PBE calculations in Quantum ESPRESSO gave the surface energy and mean nearest-neighbour distance listed here for 10 films that contain carbon.

```
crystal	crystal structure	film	surface energy (J/m²)	mean nearest-neighbour distance (Å)
Nb6C5(110)	C2/m	9.1 Å	2.710	2.092
Hf2Ta3C5(110)	I4/mmm	6.8 Å	1.535	2.197
LaC2(110)	I4/mmm	11.2 Å	0.547	1.745
Ta2NbV2C5(010)	Immm	6.6 Å	1.389	2.105
VTlC2(11-20)	R3m	3.5 Å	1.166	1.906
Si5Ge2C(100)	I-4	7.9 Å	1.343	2.138
Zr2HfCN2(010)	Imm2	4.6 Å	1.594	2.215
VC(001)	rock salt	4.2 Å	1.393	2.001
HfNbCN(11-20)	R3m	6.4 Å	2.880	2.120
SrCO3(001)	Pnma	12.8 Å	0.556	1.547
```

Of all entries, Zr2HfCN2(010) has the largest mean nearest-neighbour distance (2.215 Å) and SrCO3(001) the smallest mean nearest-neighbour distance (1.547 Å). On the whole, the mean nearest-neighbour distance is larger where the surface energy is higher. Compare Nb6C5(110) and Si5Ge2C(100): the surface energy of Nb6C5(110) is higher (2.710 J/m² against 1.343 J/m²), but its mean nearest-neighbour distance is smaller (2.092 Å against 2.138 Å).